Calculations with PBEsol in FLEUR MaX-R8.1 were carried out for 10 crystals that contain oxygen. The resulting band gaps are summarized in the table. Prior to these calculations, the structures were relaxed with PBE. The mean atomic mass listed in the table is obtained from the formula alone, not from the calculations.

| crystal | structure | band gap (eV) | mean atomic mass (u) |
|---|---|---|---|
| TiGeO4 | Cmmm | 1.2 | 31 |
| Ca2TiMoO6 | Fm-3m | 0.0 | 32 |
| TiNbW2O8 | Pmmm | 0.0 | 53 |
| CaRuO3 | cubic perovskite | 0.0 | 38 |
| HfTiO4 | I-4m2 | 2.2 | 48 |
| RuGeO4 | Cmmm | 0.0 | 40 |
| Zr2HfPb3O9 | P4/mmm | 2.3 | 75 |
| ZrGeO4 | Pc | 3.4 | 38 |
| Sr3SnO | Pm-3m | 0.0 | 80 |
| NbGaSn2O6 | P4/mmm | 0.9 | 50 |

The band gap and the mean atomic mass do not appear to be related in any systematic way here.